For 12 crystals of two elements, the table gives the band gaps as calculated with HSE06 in PySCF 2.15.1. The geometries come from an earlier relaxation with PBE+D3(BJ). The mean atomic mass comes from the formula, not from the calculations.

<table>
<tr><th>crystal</th><th>structure</th><th>band gap (eV)</th><th>mean atomic mass (u)</th></tr>
<tr><td>HgSe</td><td>P3_221</td><td>1.056</td><td>140</td></tr>
<tr><td>CaBr2</td><td>CdI2 type</td><td>5.729</td><td>67</td></tr>
<tr><td>AgI</td><td>P4/nmm</td><td>1.956</td><td>117</td></tr>
<tr><td>InTe</td><td>P6_3/mmc</td><td>0.722</td><td>121</td></tr>
<tr><td>AsI3</td><td>P-31m</td><td>2.524</td><td>114</td></tr>
<tr><td>HgTe</td><td>P3_221</td><td>0.886</td><td>164</td></tr>
<tr><td>AgI</td><td>rock salt</td><td>1.204</td><td>117</td></tr>
<tr><td>CuI</td><td>P4/nmm</td><td>2.189</td><td>95</td></tr>
<tr><td>CaBr2</td><td>rutile</td><td>5.664</td><td>67</td></tr>
<tr><td>InS</td><td>P6_3/mmc</td><td>1.500</td><td>73</td></tr>
<tr><td>AuCl</td><td>P4_2/ncm</td><td>2.710</td><td>116</td></tr>
<tr><td>AuI</td><td>P4_2/ncm</td><td>1.861</td><td>162</td></tr>
</table>

Crystals with a larger band gap tend to have a lower mean atomic mass. A counterexample is AuCl, whose band gap of 2.710 eV is larger than the 1.500 eV of InS, while its mean atomic mass, 116 u, is higher than the 73 u found for InS.